Using GPAW and the PBEsol method, we computed the work function and maximum atomic spin moment for 11 films that contain aluminium, and the table gathers them in one place.

| crystal | crystal structure | film | work function (eV) | max. spin moment of an atom (μB) |
|---|---|---|---|---|
| Al3CoNiPt(010) | Amm2 | 8.2 Å | 4.94 | 0.24 |
| CrAlCo2(110) | Heusler | 4.0 Å | 4.93 | 0.00 |
| Al3Fe2Ni5(110) | – | 10 Å, Fe at the surface | 4.83 | 2.94 |
| AlFeCo2(110) | – | 8 Å, Al at the surface | 4.80 | 2.61 |
| MnAl2Pt3(110) | – | 13 Å, Mn at the surface | 4.76 | 3.84 |
| Al4FeCo(001) | – | 13 Å, Fe at the surface | 4.71 | 2.26 |
| AlFe2Co(110) | P4/mmm | 3.8 Å | 4.65 | 2.42 |
| Al3CoNi(010) | Imm2 | 7.3 Å | 4.53 | 0.94 |
| Cr2AlB2(100) | Cmmm | 5.8 Å | 4.32 | 1.82 |
| TaAl2Cu2(0001) | – | 10 Å, Ta at the surface | 3.79 | 0.51 |
| VAlO3(0001) | R-3 | 18.2 Å | 3.45 | 1.74 |

The largest maximum atomic spin moment belongs to MnAl2Pt3(110) (3.84 μB), while CrAlCo2(110) has the smallest (0.00 μB). The maximum atomic spin moment does not appear to follow the work function in any clear way for this set of crystals.

Although MnAl2Pt3(110) and Al4FeCo(001) share almost the same work function, 4.76 eV and 4.71 eV, the maximum atomic spin moment of MnAl2Pt3(110) is 3.84 μB and that of Al4FeCo(001) is 2.26 μB. If we separate the 4 crystals that contain iron from the rest, the mean maximum atomic spin moment comes to 2.56 μB for that group and 1.30 μB for the others.